For 13 films that contain oxygen I give here the ionisation energy, band gap and electron affinity. The values come from my own calculations with PBE, run in CP2K. The structures used here had been relaxed beforehand with PBEsol, not with the method of the calculations themselves.

| crystal | crystal structure | film | ionisation energy (eV) | band gap (eV) | electron affinity (eV) |
|---|---|---|---|---|---|
| HfGeO4(100) | Cmmm | 6.5 Å | 8.167 | 1.63 | 6.537 |
| ZrSiO4(001) | – | 13 Å, O at the surface | 7.546 | 4.08 | 3.462 |
| Zn2GeO4(110) | I-42d | 12.6 Å | 7.484 | 2.06 | 5.423 |
| TiSiO4(100) | Cmmm | 9.4 Å | 7.454 | 0.75 | 6.699 |
| LaYV2O8(100) | I-4m2 | 7.3 Å | 7.148 | 3.12 | 4.031 |
| Sc2O3(0001) | P-3m1 | 16.6 Å | 6.982 | 3.72 | 3.257 |
| SiO2(100) | Pna2_1 | 10.2 Å | 6.856 | 2.35 | 4.501 |
| ScTaO4(100) | Cmmm | 13.3 Å | 6.730 | 0.94 | 5.795 |
| BaTa2O6(100) | Pbam | 9.1 Å | 5.844 | 2.80 | 3.047 |
| MgZr2O5(001) | Cmcm | 10.4 Å | 5.386 | 3.87 | 1.514 |
| Ti2N2O(110) | Cmc2_1 | 20.5 Å | 4.588 | 2.03 | 2.562 |
| Ba2SnO4(001) | – | 13 Å, Ba at the surface | 3.622 | 2.39 | 1.232 |
| YGa3O6(0001) | – | 9 Å, Y at the surface | 2.428 | 1.66 | 0.770 |

No crystal here exceeds the electron affinity of TiSiO4(100), which is 6.699 eV, and none falls below that of YGa3O6(0001), which is 0.770 eV. I see a general tendency for the electron affinity to be larger in crystals whose ionisation energy is higher. The electron affinity of ZrSiO4(001) is smaller than that of ScTaO4(100) (3.462 eV against 5.795 eV), even though ZrSiO4(001) has the higher ionisation energy (7.546 eV against 6.730 eV). With ionisation energies of 7.546 eV and 7.454 eV, ZrSiO4(001) and TiSiO4(100) are almost alike in this respect. Their electron affinities, 3.462 eV and 6.699 eV, are not.